## Transverse speed of sound, Poisson's ratio, formation energy and shear modulus for a set of crystals that contain zinc

The table lists the transverse speed of sound, Poisson's ratio, formation energy and shear modulus of 11 crystals that contain zinc, calculated with MACE-MPA-0 in MACE.

| crystal | structure | transverse speed of sound (km/s) | Poisson's ratio | formation energy (eV/atom) | shear modulus (GPa) |
|---|---|---|---|---|---|
| Mg3Zn2O5 | C2/m | 4.268 | 0.267 | −2.2766 | 88.35 |
| MgHf4ZnO10 | Amm2 | 2.803 | 0.312 | −3.3054 | 57.50 |
| Zn2SnO4 | spinel | 2.797 | 0.356 | −1.5617 | 48.62 |
| Th2ZnN3 | Immm | 2.632 | 0.281 | −1.2248 | 73.51 |
| Zn5CdTeS5 | P3m1 | 2.117 | 0.342 | −0.6811 | 20.23 |
| MgTaZnRe | F-43m | 2.004 | 0.365 | 0.0792 | 48.15 |
| ZnCdSeO | I2_12_12_1 | 1.893 | 0.368 | −0.9531 | 20.84 |
| LaZnPd2 | P6_3/mmc | 1.867 | 0.329 | −0.7702 | 28.93 |
| ZnAg2SnS4 | Ama2 | 1.764 | 0.371 | −0.3731 | 14.42 |
| ZnHg3S4 | P6_3mc | 1.620 | 0.349 | −0.2942 | 17.25 |
| ZnAg2O2 | P2_1/c | 1.274 | 0.428 | −0.6282 | 11.21 |

The highest formation energy is found for MgTaZnRe, the lowest formation energy for MgHf4ZnO10. In most cases the transverse speed of sound is lower where the formation energy is higher. Compared with ZnAg2O2, MgTaZnRe has a higher formation energy (0.0792 eV/atom against −0.6282 eV/atom), while its transverse speed of sound is higher (2.004 km/s against 1.274 km/s).